## Calculated maximum shift of a host atom and outward shift of the neighbours for point defects in crystals that contain germanium

For 14 point defects in crystals that contain germanium, the maximum shift of a host atom and outward shift of the neighbours were calculated with PBE using the unnamed code, and the results are collected in the table.

```
crystal	crystal structure	defect	max. shift of a host atom (Å)	mean outward shift of neighbours (Å)
Si5GeSn2	Cm	Sn vacancy (next to 1 Ge, 2 Si and 1 Sn), cell of 31 atoms	1.198	-0.502
SiGe	P2_1	Si vacancy (site 7 of 8), cell of 31 atoms	0.428	-0.222
Ge2Sb2Te5	Cm	Sb-on-Ge antisite (site 1 of 2), cell of 36 atoms	0.176	0.057
SiGe2Pb3C6	P31m	C vacancy (next to 1 Ge and 3 Pb), cell of 35 atoms	0.162	-0.122
SiGe3	Cm	Ge vacancy (site 1 of 9), cell of 35 atoms	0.406	-0.268
Ta5Ge3	I4/mcm	Ta vacancy (11-fold site), cell of 31 atoms	0.334	-0.052
GeO2	P4_2/mnm	O vacancy, cell of 23 atoms	0.104	-0.035
CoNiGe2	Pmn2_1	Co vacancy, cell of 31 atoms	0.198	-0.004
SiGe6	R-3m	Ge-on-Si antisite, cell of 56 atoms	0.051	0.042
Ge11C	P3m1	Ge vacancy (site 11 of 11), cell of 35 atoms	0.472	-0.468
V2Mo8Si3Ge3	C2	Mo vacancy (13-fold site), cell of 31 atoms	0.255	-0.031
Ge2SiN4	Pm	N vacancy (site 8 of 8), cell of 41 atoms	0.329	-0.060
Ge2Se3S	C2	S-on-Se antisite (site 2 of 2), cell of 48 atoms	0.086	-0.043
SiGe11	P3m1	Si-on-Ge antisite (site 8 of 11), cell of 48 atoms	0.054	-0.042
```

In this set, the maximum shift of a host atom was largest for the Sn vacancy in Si5GeSn2, with 1.198 Å, and smallest for the Ge-on-Si antisite in SiGe6, with 0.051 Å. Crystals with a larger outward shift of the neighbours mostly had a smaller maximum shift of a host atom. The Sb-on-Ge antisite in Ge2Sb2Te5 did not follow this tendency. Its outward shift of the neighbours was larger than that of the Si-on-Ge antisite in SiGe11 (0.057 Å against −0.042 Å), yet its maximum shift of a host atom was larger, at 0.176 Å against 0.054 Å. Likewise, the S-on-Se antisite in Ge2Se3S had a maximum shift of a host atom of 0.086 Å while the Co vacancy in CoNiGe2 had one of 0.198 Å, which was larger, even though the Co vacancy in CoNiGe2 had the larger outward shift of the neighbours (−0.004 Å against −0.043 Å).